For this exercise I calculated the mean nearest-neighbour distance and lattice parameter b of 6 crystals of space group I2_12_12_1 that contain selenium with HSE06, running VASP, and collected the results in the table below. The formula alone fixes the mean atomic mass, so this column does not depend on the calculations.

| crystal | mean nearest-neighbour distance (Å) | b (Å) | mean atomic mass (u) |
|---|---|---|---|
| AlAuSeS | 2.3601 | 5.79 | 84 |
| CuBSeS | 2.0680 | 5.28 | 46 |
| InAgTeSe | 2.6872 | 6.41 | 107 |
| AlAgTeSe | 2.5427 | 6.31 | 85 |
| AlAgSeS | 2.3777 | 5.95 | 61 |
| AlCuSeS | 2.3181 | 5.50 | 50 |

The lattice parameter b ranges from 5.28 Å for CuBSeS up to 6.41 Å for InAgTeSe. Without a single exception, the ranking by lattice parameter b repeats the ranking by mean nearest-neighbour distance. Take the series AlCuSeS 5.50 Å, AlAgSeS 5.95 Å, AlAuSeS 5.79 Å. One element goes down its group step by step, yet the lattice parameter b does not change in one direction. The 3 crystals that contain silver have a mean lattice parameter b of 6.22 Å. For the others the mean is 5.52 Å.